**Calculated band gaps for crystals that contain gallium**

We calculated the band gaps of 13 crystals that contain gallium with G0W0@PBE, using ABINIT 10.8.3. The table shows the results. The crystal structures had been relaxed with PBE before these calculations. The mean atomic mass is taken from the formula, so it is not an output of the calculations.

```
crystal	structure	band gap (eV)	mean atomic mass (u)
CaGaSiH	P3m1	0.834	34.72
GaAlP2	P3m1	2.249	39.66
GaIn2P3	P3m1	0.956	65.38
AlGaInP3	P3m1	1.637	50.74
GaAlN2	P-4m2	3.816	31.18
SrGaSnH	P3m1	0.774	69.27
Al2GaN3	P3m1	3.962	27.62
YGaN2	P3m1	1.312	46.66
YGaSb2	P3m1	0.492	100.54
Ga3As2P	P3m1	0.953	65.00
GaInN2	P-4m2	0.577	53.14
Al2GaAs3	P3m1	1.454	58.08
Al2GaSb2As	P3m1	0.666	73.69
```

Al2GaN3 has the largest band gap in the table, 3.962 eV, and YGaSb2 has the smallest, 0.492 eV. Crystals with a larger band gap mostly have a lower mean atomic mass. The tendency does not hold for Al2GaAs3 and CaGaSiH. Although the band gap of Al2GaAs3 is larger (1.454 eV against 0.834 eV), its mean atomic mass is higher (58.08 u against 34.72 u). Whether all of these crystals can be made is not shown by the calculations, and some exist only on paper.